Listed below are the gap between filled and empty levels and maximum atomic spin moment of 10 point defects in crystals that contain oxygen. All values were calculated with r2SCAN+D4 in VASP 6.6.1. The structures had been relaxed with PBEsol before these calculations.

| crystal | crystal structure | defect | gap between filled and empty levels (eV) | max. spin moment of an atom (μB) |
|---|---|---|---|---|
| AlBiO3 | R3c | Al vacancy, cell of 39 atoms | 0.000 | 0.1 |
| Mg4Zn3O7 | R-3m | 11.1% Au | 0.659 | 0.5 |
| MgO | rock salt | As-doped, cell of 32 atoms | 0.000 | 0.3 |
| In2CdO4 | spinel | Cd vacancy, cell of 27 atoms | 0.223 | 0.4 |
| Al3NO3 | R-3m | N vacancy, cell of 55 atoms | 0.880 | 0.2 |
| SiO2 | P3_121 | Cu interstitial, cell of 28 atoms | 0.680 | 0.2 |
| Mg3Zn4O7 | R3m | Zn vacancy (site 1 of 4), cell of 41 atoms | 0.000 | 0.4 |
| MgZnO2 | P4/mmm | Cu-doped, −1.5% biaxial strain in the (001) plane, cell of 32 atoms | 0.664 | 0.6 |
| CsCuO | Cmcm | 12.5% F | 0.455 | 0.2 |
| LiAlO2 | R-3m | Al vacancy, cell of 27 atoms | 0.000 | 0.4 |

No clear relation between gap between filled and empty levels and maximum atomic spin moment appears in these data.